A table of crystals that contain nickel with their density of states near the Fermi level and Fermi velocity

We start from a table of 10 crystals that contain nickel. The columns give the density of states near the Fermi level and Fermi velocity, which were obtained from r2SCAN calculations run in GPAW 26.7.0. The atomic positions and cell shapes were taken from a relaxation with PBEsol. The mean atomic mass is not a result of the calculations. It follows directly from the chemical formula.

```
crystal                DOS within 0.2 eV of the Fermi level (states/eV per atom)  mean atomic mass (u)  mean Fermi velocity (×10⁵ m/s)
NiSi (NiAs type)                                                            0.39                 43.39                           7.674
Ni3Si (Fm-3m)                                                               0.64                 51.04                           4.771
TiGaNi2 (Heusler)                                                           0.78                 58.74                           3.068
AlCoNiRu (F-43m)                                                            0.68                 61.42                           2.575
NiPdSi (half-Heusler)                                                       0.55                 64.40                           7.370
CoNiSe2 (P-3m1)                                                             0.78                 68.89                           3.408
Ni2Pd (P-3m1)                                                               1.16                 74.60                           3.267
NiSb (rock salt)                                                            0.60                 90.23                           9.332
NiRh2Ru (P3m1)                                                              1.36                 91.40                           3.291
TaGaNi2 (Heusler)                                                           0.51                 92.01                           4.027
```

As a rule, a higher Fermi velocity tends to come with a lower density of states near the Fermi level in this table, though not in every case. An exception appears with NiRh2Ru and AlCoNiRu. Although NiRh2Ru has the higher Fermi velocity (3.291 ×10⁵ m/s against 2.575 ×10⁵ m/s), its density of states near the Fermi level of 1.36 states/eV per atom is higher than the 0.68 states/eV per atom of AlCoNiRu. A further exception is found with NiSb and TaGaNi2. Of the two, NiSb has the higher Fermi velocity, 9.332 ×10⁵ m/s compared with 4.027 ×10⁵ m/s for TaGaNi2, but its density of states near the Fermi level is higher, at 0.60 states/eV per atom against 0.51 states/eV per atom. The mean Fermi velocity is 6.605 ×10⁵ m/s for the 3 crystals that contain silicon and 4.138 ×10⁵ m/s for those that do not. If we sort by Fermi velocity, NiSb comes out on top with 9.332 ×10⁵ m/s and AlCoNiRu ends up last with 2.575 ×10⁵ m/s.